Calculated formation energy and density of crystals of three elements

This table summarises the formation energy and density of 8 crystals of three elements. Each value comes from a PBEsol+D3 calculation run in SIESTA.

```
crystal   structure  formation energy (eV/atom)  density (g/cm³)
Cs3BrCl2      P-3m1                     -2.3290            3.582
Al3BN4        P-43m                     -1.4716            3.335
Si2GeN4      P2_1/m                     -1.0297            3.937
RbHS         P2_1/m                     -0.9730            2.627
Zn2SeS         P3m1                     -0.6645            4.835
Ga3AsP2          Cc                     -0.3753            4.567
Ga4Sb3As      I-42m                     -0.1673            5.512
GaInSb2        P3m1                     -0.0636            5.646
```

Sorting the table by density shows the formation energy generally increasing as well, with some exceptions. The tendency does not hold for Cs3BrCl2 and RbHS. The density is 3.582 g/cm³ for Cs3BrCl2 and 2.627 g/cm³ for RbHS, while the formation energy is -2.3290 eV/atom and -0.9730 eV/atom respectively, so the formation energy of Cs3BrCl2 is lower. For the 3 entries that contain gallium, the mean density comes to 5.242 g/cm³. For all other entries it is 3.663 g/cm³.